### Calculated mean nearest-neighbour distance, maximum zone-centre phonon frequency without LO shift and Young's modulus of crystals of space group Cmc2_1 that contain oxygen

The table lists the mean nearest-neighbour distance, maximum zone-centre phonon frequency without LO shift and Young's modulus of 10 crystals of space group Cmc2_1 that contain oxygen, which we calculate with MACE-MPA-0 in MACE.

```
crystal    mean nearest-neighbour distance (Å)  max. phonon at Γ, no LO shift (cm⁻¹)  Young's modulus (GPa)
Li2SnO3                                 1.9617                                   627                     70
La2ZrTiO7                               2.0474                                   851                    118
Si2N2O                                  1.6767                                  1030                    225
Sc2ZrO5                                 2.0611                                   697                    168
Ge2N2O                                  1.8037                                   782                    126
Ti2N2O                                  1.8738                                   743                     69
Sc2SiO5                                 1.8645                                   793                    189
Li2PbO3                                 1.9987                                   585                     75
Si3N2O3                                 1.7508                                  1007                    266
Sc2HfO5                                 2.0478                                   708                    177
```

With 1030 cm⁻¹, Si2N2O tops the table in maximum zone-centre phonon frequency without LO shift, and Li2PbO3 comes last with 585 cm⁻¹. Crystals with a higher maximum zone-centre phonon frequency without LO shift tend to have a smaller mean nearest-neighbour distance, although the trend is not strict. The tendency does not hold for La2ZrTiO7 and Ti2N2O. With a maximum zone-centre phonon frequency without LO shift of 851 cm⁻¹, La2ZrTiO7 exceeds Ti2N2O (743 cm⁻¹) in this respect, but its mean nearest-neighbour distance of 2.0474 Å is larger than that of Ti2N2O, which is 1.8738 Å. Separating the 3 crystals that contain silicon from the rest gives mean values of maximum zone-centre phonon frequency without LO shift of 943 cm⁻¹ and 713 cm⁻¹, respectively.